For 11 films with (010) faces, the table shows ionisation energy, surface energy, minimum direct gap and electron affinity. These are results of PBEsol calculations run in the unnamed code.

| crystal | crystal structure | film | ionisation energy (eV) | surface energy (J/m²) | minimum direct gap (eV) | electron affinity (eV) |
|---|---|---|---|---|---|---|
| In2O3(010) | Pbcn | 11.0 Å | 6.45 | 1.429 | 0.4 | 6.098 |
| SiGeO4(010) | Cmmm | 12.2 Å | 7.81 | 1.102 | 2.4 | 5.438 |
| Ta2O5(010) | Cmmm | 19.5 Å | 5.65 | 0.739 | 2.0 | 4.704 |
| MgHgS2(010) | Cm | 8.2 Å | 6.13 | 0.417 | 1.8 | 4.327 |
| TaNbO5(010) | P2_1/m | 9.6 Å | 6.19 | 0.809 | 2.1 | 4.094 |
| TaAlO4(010) | Pbcn | 11.3 Å | 7.09 | 1.326 | 3.4 | 3.710 |
| MgSn2Pb2Se5(010) | Imm2 | 12.0 Å | 4.11 | 0.196 | 0.6 | 3.624 |
| HfO2(010) | Pnma | 8.2 Å | 7.06 | 1.479 | 3.9 | 3.294 |
| SrS3(010) | Aea2 | 4.0 Å | 4.77 | 0.330 | 1.5 | 3.280 |
| LaSbO4(010) | Pbcn | 19.4 Å | 5.32 | 0.977 | 2.8 | 2.559 |
| NaHO(010) | P2_1/m | 8.4 Å | 4.23 | 0.423 | 2.8 | 1.478 |

The lowest surface energy is that of MgSn2Pb2Se5(010), 0.196 J/m². The highest is that of HfO2(010), 1.479 J/m². The ionisation energy and the surface energy broadly rise together in this table. Not every pair follows the tendency. SiGeO4(010) has a higher ionisation energy than In2O3(010) (7.81 eV and 6.45 eV), but its surface energy is lower (1.102 J/m² and 1.429 J/m²). The same holds for MgHgS2(010) compared with LaSbO4(010). The ionisation energy of MgHgS2(010), 6.13 eV, is higher than the 5.32 eV of LaSbO4(010), yet its surface energy, 0.417 J/m², is lower than 0.977 J/m². Taking the 8 crystals that contain oxygen, the surface energy averages 1.036 J/m², against 0.314 J/m² for the remainder.